## Density and volume per atom calculated for crystals of space group P4mm

For 10 crystals of space group P4mm, the density and volume per atom are given in the following table. The values were obtained from calculations with PBEsol in VASP. It should be kept in mind that the mean atomic mass follows from the formula and is not a result of the calculations.

| crystal | density (g/cm³) | mean atomic mass (u) | volume per atom (Å³) |
|---|---|---|---|
| Al2CoPt3 | 14.3 | 116 | 13.56 |
| In4Ag3Sn | 8.7 | 113 | 21.39 |
| CoPtSi2 | 10.1 | 78 | 12.69 |
| BaTiS3 | 4.3 | 56 | 21.75 |
| Al2CuRh | 6.8 | 55 | 13.55 |
| Nb3Mo3CN5 | 8.8 | 54 | 10.23 |
| Al2CoRu | 7.2 | 53 | 12.31 |
| LiTaO3 | 6.4 | 47 | 12.33 |
| YSc4InN6 | 5.4 | 39 | 12.01 |
| ScTiN2 | 4.9 | 30 | 10.18 |

For BaTiS3, the volume per atom is largest in the table, at 21.75 Å³. For ScTiN2, it is smallest, at 10.18 Å³. When the crystals are compared in pairs, the one with the higher mean atomic mass usually also has the larger volume per atom.

An exception to this tendency is formed by Al2CoPt3 and BaTiS3. The mean atomic mass of Al2CoPt3 is higher (116 u against 56 u), yet its volume per atom (13.56 Å³) is smaller than that of BaTiS3 (21.75 Å³). A second case of this kind is given by Nb3Mo3CN5 and LiTaO3. The mean atomic mass is 54 u for Nb3Mo3CN5 and 47 u for LiTaO3, so it is higher for Nb3Mo3CN5. The volume per atom, however, is 10.23 Å³ for Nb3Mo3CN5 and 12.33 Å³ for LiTaO3, which means that it is smaller for Nb3Mo3CN5. The mean atomic mass of BaTiS3 (56 u) is close to that of Al2CuRh (55 u). Their volume per atom, however, differs clearly, with 21.75 Å³ for BaTiS3 against 13.55 Å³ for Al2CuRh. A mean volume per atom of 10.81 Å³ is found for the 3 crystals that contain nitrogen, and one of 15.37 Å³ for all the others.